The table below lists the degree of spin polarisation near the Fermi level, net spin moment per atom and density of states near the Fermi level of 10 crystals of two elements, calculated with PBEsol in VASP. Prior to these calculations, the geometries were relaxed with PBE.

| crystal | degree of spin polarisation (%) | net moment per atom (μB) | DOS within 0.2 eV of the Fermi level (states/eV per atom) |
|---|---|---|---|
| FeGe (P6/mmm) | 50.64 | 0.67 | 0.8 |
| Co4N (Pm-3m) | 80.74 | 1.26 | 1.4 |
| Ni5Pd3 (I4/mmm) | 79.06 | 0.58 | 1.7 |
| FeSi (NiAs type) | 5.37 | 0.39 | 0.8 |
| MnP (Pnma) | 46.47 | 0.69 | 0.5 |
| Ni3Pd (Pmmn) | 82.36 | 0.59 | 2.1 |
| FeSb2 (Pnnm) | 65.96 | 0.31 | 0.9 |
| Fe2As (P4/nmm) | 71.39 | 1.10 | 1.0 |
| FeNi (CsCl type) | 81.75 | 1.74 | 1.6 |
| Cu2Ru3 (P-3m1) | 2.65 | 0.18 | 1.5 |

- Of all entries, Ni3Pd shows the highest density of states near the Fermi level, 2.1 states/eV per atom, and MnP the lowest, 0.5 states/eV per atom.
- In general, a higher density of states near the Fermi level is accompanied by a higher degree of spin polarisation near the Fermi level.
- An exception is Cu2Ru3: its density of states near the Fermi level (1.5 states/eV per atom) is higher than that of FeGe (0.8 states/eV per atom), yet its degree of spin polarisation near the Fermi level (2.65 %) is lower than that of FeGe (50.64 %).
- For the 3 crystals that contain nickel, the mean density of states near the Fermi level amounts to 1.8 states/eV per atom. The remaining crystals average 1.0 states/eV per atom.